I ran SCAN+rVV10 calculations in VASP 6.6.1 for 10 point defects in crystals that contain oxygen, and the table gives the gap between filled and empty levels and maximum atomic spin moment that came out of them. Before these calculations, I relaxed the crystal structures with r2SCAN.

```
crystal    crystal structure                      defect  gap between filled and empty levels (eV)  max. spin moment of an atom (μB)
BaO                NiAs type  Rb-doped, cell of 36 atoms                                      0.00                              0.06
TiZnO3                   R3c  In-doped, cell of 40 atoms                                      0.00                              0.15
LaGaO3                  R-3c  Hg-doped, cell of 30 atoms                                      0.00                              0.20
CaTaAlO5                C2/c  Hg-doped, cell of 32 atoms                                      0.44                              0.27
HfO2                  P2_1/c                      25% Cd                                      0.00                              0.50
Ga2O3                   C2/m  Be-doped, cell of 40 atoms                                      0.51                              0.64
BaTiO3                  Amm2  Mo-doped, cell of 40 atoms                                      0.05                              1.39
LaNbO4                I4_1/a  Re-doped, cell of 48 atoms                                      1.37                              1.43
CrIn2TeO8               Cmmm  Br-doped, cell of 24 atoms                                      0.03                              2.69
SiO2                P4_12_12                    12.5% Fe                                      1.15                              3.22
```

As a tendency, the maximum atomic spin moment and the gap between filled and empty levels rise together in this table. Br-doped CrIn2TeO8 and Be-doped Ga2O3 go against this: with 2.69 μB against 0.64 μB, Br-doped CrIn2TeO8 has the larger maximum atomic spin moment, while its gap between filled and empty levels (0.03 eV) is smaller than that of Be-doped Ga2O3 (0.51 eV).